## Maximum atomic spin moment and maximum gap near the Fermi level of phosphorus vacancies

Calculations with HSE06, performed in VASP, provide the maximum atomic spin moment and maximum gap near the Fermi level of the 8 phosphorus vacancies gathered in the following table. The crystal structures entering these calculations had been relaxed with r2SCAN in a prior step.

| crystal | crystal structure | defect | max. spin moment of an atom (μB) | max. gap near the Fermi level (eV) |
|---|---|---|---|---|
| CdP2 | Pna2_1 | P vacancy (site 1 of 2), cell of 23 atoms | 0.223 | 0.7 |
| Al5AsP4 | Imm2 | P vacancy (site 1 of 2), cell of 29 atoms | 0.062 | 1.0 |
| AlP | zinc blende | P vacancy, cell of 53 atoms | 0.043 | 1.4 |
| Ga2InP3 | P6_3mc | P vacancy (next to 1 Ga and 3 In), cell of 35 atoms | 0.236 | 0.5 |
| PtP2 | Pa-3 | P vacancy, cell of 23 atoms | 0.309 | 0.2 |
| B2PN | R3m | P vacancy, cell of 27 atoms | 0.380 | 1.6 |
| Li6PBrO5 | F-43m | P vacancy, cell of 51 atoms | 1.050 | 3.5 |
| Al3GaP4 | Amm2 | P vacancy (next to 4 Al), cell of 31 atoms | 0.075 | 1.3 |

There is no evident connection here between the maximum gap near the Fermi level and the maximum atomic spin moment. Among these crystals, the P vacancy in Li6PBrO5 has the largest maximum gap near the Fermi level, at 3.5 eV, while the P vacancy in PtP2 has the smallest, at 0.2 eV.